For 7 crystals of space group Imm2, the net spin moment per atom outside the frozen 4f shells, formation energy and volume per atom were calculated with PBE+U, using VASP 6.6.1, and are collected in the table that follows. Unlike the other columns, the mean atomic mass is not calculated but obtained from the formula of each crystal.

| crystal | net moment per atom, without frozen 4f (μB) | formation energy (eV/atom) | volume per atom (Å³) | mean atomic mass (u) |
|---|---|---|---|---|
| PrYCr2O6 | 0.00 | -3.138 | 11.78 | 43 |
| Pr2MnGe2O8 | 0.00 | -2.826 | 13.51 | 47 |
| PrEu2Zn2Al10 | 0.94 | -0.323 | 20.78 | 56 |
| CsTmCrO4 | 0.29 | -2.642 | 22.43 | 60 |
| Eu4Dy6Si17 | 1.05 | -0.548 | 21.10 | 76 |
| Gd4Dy6Si17 | 0.00 | -0.668 | 19.98 | 77 |
| Li3GdHo2Pb3 | 0.82 | -0.459 | 24.22 | 126 |

On the whole, crystals with a higher formation energy also have a larger net spin moment per atom outside the frozen 4f shells. Consider, as a counterexample, PrEu2Zn2Al10 and Eu4Dy6Si17. The formation energy is -0.323 eV/atom for PrEu2Zn2Al10 and -0.548 eV/atom for Eu4Dy6Si17, whereas the net spin moment per atom outside the frozen 4f shells is 0.94 μB and 1.05 μB, so the net spin moment per atom outside the frozen 4f shells of PrEu2Zn2Al10 is smaller despite its higher formation energy. For the 3 crystals that contain oxygen, the mean net spin moment per atom outside the frozen 4f shells amounts to 0.10 μB, compared with 0.70 μB for the remainder of the table.